# Table of longitudinal speed of sound, elastic constant C11, volume per atom and elastic constant C13 for crystals of space group R3m

Here you will find 11 crystals of space group R3m, each with its longitudinal speed of sound, elastic constant C11, volume per atom and elastic constant C13 as calculated in MACE at the MACE-MPA-0 level.

| crystal | longitudinal speed of sound (km/s) | C11 (GPa) | volume per atom (Å³) | C13 (GPa) |
|---|---|---|---|---|
| GeSnTeS | 3.19 | 66.6 | 27.43 | 25.74 |
| In5SbAs4 | 3.70 | 79.0 | 31.00 | 30.09 |
| EuGdO2 | 4.15 | 118.0 | 20.29 | 49.28 |
| CdCuO2 | 4.52 | 131.0 | 14.24 | 73.28 |
| HfTiC | 5.03 | 296.3 | 14.73 | 75.45 |
| YSc3AlN5 | 8.92 | 369.6 | 11.54 | 84.79 |
| Sc3PO7 | 7.12 | 137.2 | 13.49 | 94.42 |
| Cr3PO7 | 6.95 | 155.7 | 11.95 | 124.24 |
| TaWSiC | 4.38 | 264.2 | 13.36 | 129.48 |
| Hf2Ti2N3 | 6.12 | 421.2 | 12.05 | 130.02 |
| HfTa2WC4 | 6.62 | 612.7 | 11.22 | 251.62 |

HfTa2WC4 has the highest elastic constant C11 in the table, at 612.7 GPa, and GeSnTeS the lowest, at 66.6 GPa. In general, where the elastic constant C13 is higher, the elastic constant C11 is higher too, with some exceptions. It does not hold for Sc3PO7 and HfTiC. Here the crystal with the higher elastic constant C13, Sc3PO7 (94.42 GPa against 75.45 GPa), is also the one whose elastic constant C11 is lower (137.2 GPa against 296.3 GPa). The 3 crystals that contain hafnium have a mean elastic constant C11 of 443.4 GPa, the others one of 165.2 GPa.

Not every crystal here has necessarily been made. Calculations like these cannot tell which ones can be, and some exist only on paper.